Using UPET with PET-OMat-S, I calculated the minimum optical phonon frequency, shear modulus, density and elastic constant C13 of 17 crystals of space group P3m1, and these are the values.

| crystal | min. optical phonon at Γ (cm⁻¹) | shear modulus (GPa) | density (g/cm³) | C13 (GPa) |
|---|---|---|---|---|
| Hg6TeS5 | 16 | 14.8 | 7.24 | 31.82 |
| MgZn2Cd3S6 | 30 | 21.2 | 4.01 | 38.43 |
| AlCoCu2 | 96 | 56.1 | 7.22 | 88.01 |
| NiRhRu2 | 115 | 117.9 | 11.41 | 159.30 |
| In3As2P | 40 | 27.7 | 5.09 | 26.98 |
| Mg3Zn5SeS7 | 26 | 25.6 | 3.36 | 36.92 |
| Hf2NbCN2 | 93 | 144.6 | 11.58 | 176.23 |
| Mn4Hg2SeS5 | 17 | 16.0 | 4.87 | 41.91 |
| CrW2MoN4 | 46 | 179.4 | 12.08 | 160.89 |
| Ti3Ta5C4 | 18 | 24.2 | 11.23 | 113.26 |
| MnCdTe2 | 32 | 12.0 | 5.14 | 23.29 |
| Ga6PN5 | 61 | 81.9 | 5.53 | 69.18 |
| Mg4SiSn3P8 | 46 | 22.6 | 3.07 | 27.13 |
| GaAlN2 | 184 | 117.5 | 4.63 | 80.83 |
| ZnCdHgSe3 | 27 | 17.7 | 6.07 | 30.54 |
| GeSn2Te2Se | 43 | 16.1 | 5.94 | 19.89 |
| Zn3BeSeS3 | 53 | 35.0 | 4.03 | 36.65 |

Of all entries, CrW2MoN4 shows the highest shear modulus, at 179.4 GPa, while the lowest shear modulus belongs to MnCdTe2, at 12.0 GPa. Most crystals with a higher minimum optical phonon frequency also have a higher shear modulus. GeSn2Te2Se and Mg3Zn5SeS7 go against this. GeSn2Te2Se has the higher minimum optical phonon frequency of the two (43 cm⁻¹ against 26 cm⁻¹), but its shear modulus of 16.1 GPa is lower than the 25.6 GPa of Mg3Zn5SeS7. The mean shear modulus is 130.8 GPa for the 4 crystals that contain nitrogen and 31.3 GPa for the remaining ones.